Calculated volume per atom and effective electron mass are given here for 8 crystals of four elements. The method is LDA, and the program is SIESTA 5.4.2.

```
crystal	structure	volume per atom (Å³)	electron mass (mₑ)
ZnPbSeS	P3m1	27.38	0.35
GaIn3Se2S2	P3m1	25.39	0.09
Mg2Sc2Te2S3	P-3m1	24.73	1.57
GaAu2BiO4	P-3m1	14.10	0.45
BaSrZr2O6	P4/mmm	14.09	0.46
YTaPb2F12	C222	13.75	3.48
SrSn2PbO6	P4/mmm	13.31	0.21
BaCaSn2O6	P4/mmm	13.28	0.20
```

Sorting the table by the volume per atom does not bring the effective electron masses into any clear order. These results say nothing about whether each crystal can be synthesized. Some of the crystals exist only on paper.